## Crystals that contain strontium: calculated elastic constant C13, Young's modulus and elastic constant C44

The following table reports calculated values of the elastic constant C13, Young's modulus and elastic constant C44 for 13 crystals that contain strontium, obtained at the SevenNet-0 level in SevenNet.

| crystal | structure | C13 (GPa) | Young's modulus (GPa) | C44 (GPa) |
|---|---|---|---|---|
| BaSrHfSnO6 | P4/nmm | 84 | 224.52 | 81.64 |
| Sr2TiCrO6 | P4/mmm | 113 | 171.18 | 79.16 |
| BaSrTiRuO6 | P4/mmm | 108 | 187.26 | 76.74 |
| Sr2ZrMnO6 | P4/mmm | 74 | 192.47 | 64.60 |
| SrCaV2O6 | P4/mmm | 128 | 138.52 | 62.34 |
| Sr2HfPbO6 | P4/mmm | 63 | 181.65 | 57.98 |
| Sr2CaO3 | P-3m1 | 50 | 133.03 | 55.01 |
| SrCaNb2O6 | P4/mmm | 101 | 167.63 | 38.82 |
| Sr2CoNiO5 | P4/mmm | 74 | 105.24 | 32.88 |
| SrCaTa2O6 | P4/mmm | 94 | 159.61 | 31.49 |
| SrPbF4 | R-3m | 45 | 71.81 | 29.54 |
| SrCa6Sn | P4/mmm | 16 | 18.75 | 8.65 |
| SrCaBi | I4/mmm | 17 | 25.33 | 7.44 |

The highest elastic constant C44 in the set belongs to BaSrHfSnO6 (81.64 GPa), and the lowest to SrCaBi (7.44 GPa). Taken together, the entries show the Young's modulus growing with the elastic constant C44 in most cases, so that a higher elastic constant C44 mostly goes with a higher Young's modulus. One pair that goes against it is Sr2TiCrO6 and Sr2ZrMnO6. Although Sr2TiCrO6 has the higher elastic constant C44, 79.16 GPa compared with 64.60 GPa, its Young's modulus of 171.18 GPa is lower than the 192.47 GPa of Sr2ZrMnO6. For the 10 crystals that contain oxygen, the mean elastic constant C44 comes to 58.07 GPa, and for the remaining crystals to 15.21 GPa. Replacing one element by the next heavier member of its group, as in SrCaV2O6 62.34 GPa, SrCaNb2O6 38.82 GPa, SrCaTa2O6 31.49 GPa, lowers the elastic constant C44 each time.